Computed maximum shift of a host atom and outward shift of the neighbours of selected germanium vacancies

The maximum shift of a host atom and outward shift of the neighbours in this table were calculated for 8 germanium vacancies with r2SCAN. The calculations were run in VASP 6.6.1.

```
crystal    crystal structure                                                     defect  max. shift of a host atom (Å)  mean outward shift of neighbours (Å)
Si4GeC3                P-43m                               Ge vacancy, cell of 31 atoms                            0.1                                -0.085
Ge2SiN4                I-42d                               Ge vacancy, cell of 27 atoms                            0.1                                 0.062
SiGeSn                  P3m1       Ge vacancy (next to 1 Ge and 3 Sn), cell of 23 atoms                            0.2                                -0.203
WMoSi2Ge2               P4mm  Ge vacancy (next to 1 Mo, 5 Si and 4 W), cell of 23 atoms                            0.2                                -0.052
TaGe2                 P6_222                               Ge vacancy, cell of 26 atoms                            0.2                                -0.049
Si6Ge5Sn                P3m1                 Ge vacancy (site 1 of 5), cell of 35 atoms                            0.3                                -0.258
Si3Ge4Sn               P-43m                               Ge vacancy, cell of 31 atoms                            1.5                                -0.430
SiGe3                   C2/m                 Ge vacancy (site 3 of 6), cell of 31 atoms                            2.1                                -0.595
```

Taken as a whole, the table shows a tendency for the maximum shift of a host atom to be smaller in crystals whose outward shift of the neighbours is larger. For the Ge vacancy in TaGe2 (outward shift of the neighbours -0.049 Å, maximum shift of a host atom 0.2 Å) and the Ge vacancy in Si4GeC3 (outward shift of the neighbours -0.085 Å, maximum shift of a host atom 0.1 Å), the tendency fails: the larger outward shift of the neighbours belongs to the Ge vacancy in TaGe2, yet its maximum shift of a host atom is larger.